Films that contain cobalt and their density of states near the Fermi level, work function, surface energy and mean nearest-neighbour distance

Here we compare 6 films that contain cobalt. For each, the table gives the density of states near the Fermi level, work function, surface energy and mean nearest-neighbour distance. These were calculated with PBE, using VASP.

```
crystal          crystal structure   film  DOS within 0.2 eV of the Fermi level (states/eV per atom)  work function (eV)  surface energy (J/m²)  mean nearest-neighbour distance (Å)
CoPdSiGe(110)                 P4mm  9.3 Å                                                       0.65                 4.7                  0.853                               2.3731
Co2NiSi6(11-20)              P-3m1  3.8 Å                                                       0.52                 4.7                  1.502                               2.2929
CoPdSi2(010)                P2_1/m  9.9 Å                                                       0.40                 4.7                  1.715                               2.2766
CoNiCu(11-20)                 P3m1  5.0 Å                                                       1.19                 4.4                  2.043                               2.3984
ZrHfCo4Si4(010)               C2/m  7.5 Å                                                       1.01                 4.5                  2.568                               2.3384
TiCoSi(001)                   Pnma  6.9 Å                                                       1.17                 3.8                  2.669                               2.3596
```

The surface energy is highest for TiCoSi(001) (2.669 J/m²). It is lowest for CoPdSiGe(110) (0.853 J/m²). Crystals with a larger work function mostly have a lower surface energy. This is a tendency, not a strict rule. One exception is ZrHfCo4Si4(010) against CoNiCu(11-20). ZrHfCo4Si4(010) has the larger work function (4.5 eV against 4.4 eV). Yet its surface energy is higher: 2.568 J/m² against 2.043 J/m².